The following table gives calculated values of density of states near the Fermi level, Fermi velocity and volume per atom for 14 crystals of space group R3m. The calculations were carried out in GPAW 26.7.0 at the PBE level.

| crystal | DOS within 0.2 eV of the Fermi level (states/eV per atom) | mean Fermi velocity (×10⁵ m/s) | volume per atom (Å³) |
|---|---|---|---|
| TiCrC | 0.9 | 2.29 | 11.415 |
| NbVSiC | 0.9 | 3.44 | 12.991 |
| TaSiC2 | 0.4 | 3.64 | 12.447 |
| ZrNbC | 0.7 | 3.75 | 15.548 |
| InBAsP | 0.2 | 3.93 | 19.620 |
| HfTaSiC | 0.6 | 4.19 | 14.898 |
| HgGeBiSb | 0.5 | 4.31 | 35.191 |
| TiTaC2 | 0.4 | 4.84 | 13.693 |
| NiSnAs2 | 0.6 | 5.13 | 23.450 |
| ZnPtAs2 | 0.5 | 5.67 | 22.634 |
| SiGe2Pb | 0.2 | 6.01 | 27.224 |
| LuYBiAs | 0.2 | 6.65 | 27.188 |
| LiSiGe | 0.3 | 7.50 | 19.320 |
| In2Au | 0.4 | 10.65 | 24.909 |

A general tendency emerges from the data, in that a larger volume per atom is usually found in crystals with a higher Fermi velocity. An exception to the trend appears when LiSiGe is compared with HgGeBiSb. The Fermi velocity of LiSiGe, 7.50 ×10⁵ m/s, is higher than that of HgGeBiSb, 4.31 ×10⁵ m/s, and still its volume per atom is smaller, 19.320 Å³ against 35.191 Å³. Another exception is found when TiTaC2 is compared with InBAsP. With 4.84 ×10⁵ m/s against 3.93 ×10⁵ m/s, TiTaC2 has the higher Fermi velocity of the two, yet its volume per atom is smaller, namely 13.693 Å³ as opposed to 19.620 Å³ for InBAsP. For the 6 crystals that contain carbon, the mean volume per atom is 13.499 Å³, and for all other crystals in the table it is 24.942 Å³. The volume per atom of HgGeBiSb, 35.191 Å³, is the largest in the set, whereas that of TiCrC, 11.415 Å³, is the smallest.